Crystals that contain palladium: density and mean nearest-neighbour distance

For 10 crystals that contain palladium, the table gives the density and mean nearest-neighbour distance. These are calculated values, obtained with MEAM in LAMMPS. The mean atomic mass column is derived from the formula and is not a computed property.

```
crystal   structure  density (g/cm³)  mean atomic mass (u)  mean nearest-neighbour distance (Å)
Al3Pd5         Pbam             9.40                 76.63                                 2.52
Co2Pd     CdI2 type             9.97                 74.76                                 2.52
Ni3Pd          C2/m             9.73                 70.62                                 2.52
TiPd3    Cu3Au type            10.22                 91.78                                 2.76
CoPd3    Cu3Au type            11.53                 94.55                                 2.68
CuPd      CsCl type            11.11                 84.98                                 2.55
CoPd           Imma            10.56                 82.68                                 2.63
Cu5Pd          C2/m             9.74                 70.69                                 2.54
FePd      CsCl type            10.26                 81.13                                 2.57
TiPd           R-3m             8.19                 77.14                                 2.76
```

By and large, the mean atomic mass and the mean nearest-neighbour distance rise together here: where the mean atomic mass is higher, the mean nearest-neighbour distance is usually larger too. There are exceptions, CuPd among them. Its mean atomic mass (84.98 u) is higher than that of TiPd (77.14 u), while its mean nearest-neighbour distance (2.55 Å) is smaller than that of TiPd (2.76 Å). Al3Pd5 is another exception. Its mean atomic mass is higher than that of Cu5Pd (76.63 u against 70.69 u), yet its mean nearest-neighbour distance, at 2.52 Å, is smaller than the 2.54 Å of Cu5Pd.